# Calculated band gaps for crystals that contain oxygen

10 crystals that contain oxygen were calculated with PBEsol in FLEUR MaX-R8.1. The table gives their band gaps. Structures were relaxed beforehand with PBE. Mean atomic mass needs no calculation. The formula fixes it.

| crystal | band gap (eV) | mean atomic mass (u) |
|---|---|---|
| InAsO4 (Cmmm) | 0.000 | 42.29 |
| SiGe2SnO8 (Pmmm) | 1.312 | 35.00 |
| Ba2TiRuO6 (Fm-3m) | 0.000 | 51.96 |
| TiGe2O6 (C2) | 3.974 | 32.12 |
| MnFeAgO4 (Imma) | 0.000 | 40.38 |
| YTaO4 (P2/c) | 4.008 | 55.64 |
| Hf2TiSiO8 (I-4m2) | 3.666 | 46.74 |
| ZnCdO2 (P-4m2) | 0.000 | 52.45 |
| HfTiO4 (I4_1md) | 2.324 | 48.39 |
| ScBiO3 (P3m1) | 1.211 | 60.39 |

With band gaps of 3.974 eV and 4.008 eV, TiGe2O6 and YTaO4 are almost equal in band gap, while their mean atomic masses of 32.12 u and 55.64 u differ clearly. Sorting by band gap gives no recognizable pattern in mean atomic mass. PBEsol usually gives band gaps that are smaller than measured. Calculations of this kind do not show whether all of these crystals can be made. Some of them exist only on paper.